### Crystals of space group C222 that contain tin: lattice parameter c and mean nearest-neighbour distance

Computed with PBE (GPAW): lattice parameter c and mean nearest-neighbour distance for 9 crystals of space group C222 that contain tin.

| crystal | c (Å) | mean nearest-neighbour distance (Å) |
|---|---|---|
| SnC2O6 | 5.54 | 1.4478 |
| NbSi4Ge6Sn | 5.58 | 2.4634 |
| HfSi4Ge6Sn | 5.64 | 2.4733 |
| CuPdSn8 | 6.44 | 2.8069 |
| CuAuSn8 | 6.52 | 2.8195 |
| AgPdSn8 | 6.53 | 2.8371 |
| AuPdSn8 | 6.54 | 2.8384 |
| AuHgSn8 | 6.71 | 2.9288 |
| InAuSn8 | 6.83 | 2.9367 |

Order the table by the lattice parameter c and the mean nearest-neighbour distance is in the same order too, for all entries. For the 4 entries that contain gold, the lattice parameter c averages 6.65 Å. The remaining ones average 5.95 Å.